## Substitution energy and change in volume per atom in a set of antimony-doped crystals

This table collects PET-OMat-S results for the substitution energy and change in volume per atom of 16 antimony-doped crystals. I performed the calculations with UPET 0.3.1.

| crystal | crystal structure | defect | substitution energy (eV) | change in volume (%) |
|---|---|---|---|---|
| ZnS | R3m | Sb-doped, cell of 30 atoms | 3.050 | 2.9 |
| HfSiO4 | I4_1/amd | Sb-doped, cell of 48 atoms | 7.129 | 2.3 |
| ZrTi3Si8 | Amm2 | Sb-doped, cell of 36 atoms | 1.213 | 2.1 |
| WSi2 | I4/mmm | Sb-doped, cell of 48 atoms | 6.446 | 2.0 |
| MoSiGe | I4mm | Sb-doped, cell of 27 atoms | 1.207 | 2.0 |
| MoP2 | Cmc2_1 | Sb-doped, cell of 36 atoms | 1.520 | 1.9 |
| NbN | WC type | Sb-doped, cell of 36 atoms | 5.474 | 1.5 |
| MoSiC2 | P-4m2 | Sb-doped, cell of 32 atoms | 0.873 | 1.4 |
| ThNi2Ge2 | I4/mmm | Sb-doped, +0.75% biaxial strain in the (001) plane, cell of 25 atoms | 0.241 | 1.3 |
| Hf2Ta3NbN6 | P-6m2 | Sb-doped, cell of 48 atoms | 5.762 | 1.3 |
| Mg2Zn2SeS3 | P3m1 | Sb-doped, +1.6% biaxial strain in the (0001) plane, cell of 32 atoms | 2.409 | 1.3 |
| Si7Ge9 | P3m1 | Sb-doped, cell of 48 atoms | 0.737 | 1.1 |
| NaLiSn4As4 | P2/m | Sb-doped, cell of 30 atoms | 0.110 | 0.4 |
| Si6GeSn5 | P3m1 | Sb-doped, cell of 36 atoms | 0.441 | 0.3 |
| Hf3Sn3N8 | R-3m | Sb-doped, cell of 28 atoms | 0.730 | 0.1 |
| SnC | wurtzite | Sb-doped, cell of 36 atoms | 0.820 | −0.1 |

I find the largest change in volume per atom for Sb-doped ZnS and the smallest for Sb-doped SnC, at 2.9 % and −0.1 % respectively. I observe a tendency for the change in volume per atom to increase along with the substitution energy, with some exceptions. Compare Sb-doped Hf2Ta3NbN6 and Sb-doped MoSiGe. The substitution energy of Sb-doped Hf2Ta3NbN6 is higher (5.762 eV against 1.207 eV), but its change in volume per atom is smaller (1.3 % against 2.0 %), contrary to the tendency.